Crystals of space group R3: minimum direct gaps

The workflow computed minimum direct gaps for 14 crystals of space group R3. It used PBE as the method and GPAW 26.7.0 as the program. The results are collected in the following table. Before these calculations, the structures had been relaxed with PBEsol. The mean atomic mass is not a calculated result. It follows directly from the chemical formula.

```
crystal,minimum direct gap (eV),mean atomic mass (u)
Li2TaNbS6,0.6,48.0
Si5SnC6,2.6,27.6
LuAlGa2O6,3.3,43.7
SiGeSn2O6,3.1,43.4
Ga5InAs6,0.3,76.1
GaInO3,1.9,46.5
Li2Ta3NbAg2O12,2.1,52.9
Zn3TeO6,1.3,42.0
Al3InO6,3.9,29.2
Li2NbBiO6,1.7,41.2
YSc2AlO6,4.5,30.2
Li2MoSnO6,2.2,32.5
ScAlO3,4.6,24.0
YAl3O6,5.1,26.6
```

As a rule, the mean atomic mass is lower in crystals whose minimum direct gap is larger. The tendency does not hold for every pair. For LuAlGa2O6, the minimum direct gap is larger than for Li2NbBiO6 (3.3 eV and 1.7 eV), but the mean atomic mass is higher (43.7 u and 41.2 u). The 5 crystals that contain aluminium have a mean minimum direct gap of 4.3 eV. The other crystals have a mean minimum direct gap of 1.8 eV.